We calculated the electron affinity and ionisation energy for 10 films with (100) faces that contain oxygen with PBEsol in VASP 6.6.1. The results are given in the table.

| crystal | crystal structure | film | electron affinity (eV) | ionisation energy (eV) |
|---|---|---|---|---|
| WO3(100) | P4/ncc | 13.2 Å | 7.5 | 8.61 |
| LiCuO2(100) | C2/m | 7.5 Å | 5.7 | 5.98 |
| GeO2(100) | – | 11 Å, O at the surface | 6.3 | 8.34 |
| ZnO(100) | P4_2/mnm | 8.3 Å | 4.6 | 5.66 |
| ZnSiO3(100) | C2/m | 17.6 Å | 4.8 | 6.32 |
| Ti4SO7(100) | – | 12 Å, S at the surface | 5.4 | 6.93 |
| RbAuO2(100) | Cmcm | 7.1 Å | 2.9 | 3.72 |
| AlGa2InO6(100) | – | 12 Å, In at the surface | 4.3 | 6.64 |
| ZrTiO4(100) | I-4m2 | 5.8 Å | 4.1 | 6.66 |
| Sr2MgWO6(100) | I4/m | 5.6 Å | 2.2 | 4.95 |

Of all entries, WO3(100) had the largest electron affinity (7.5 eV) and Sr2MgWO6(100) the smallest electron affinity (2.2 eV). When the crystals were compared by ionisation energy and by electron affinity, a higher ionisation energy was mostly matched by a larger electron affinity. Comparing ZrTiO4(100) with LiCuO2(100) gave a counterexample. The ionisation energy of ZrTiO4(100), 6.66 eV, was higher than that of LiCuO2(100), 5.98 eV, whereas its electron affinity, 4.1 eV, was smaller than the 5.7 eV found for LiCuO2(100).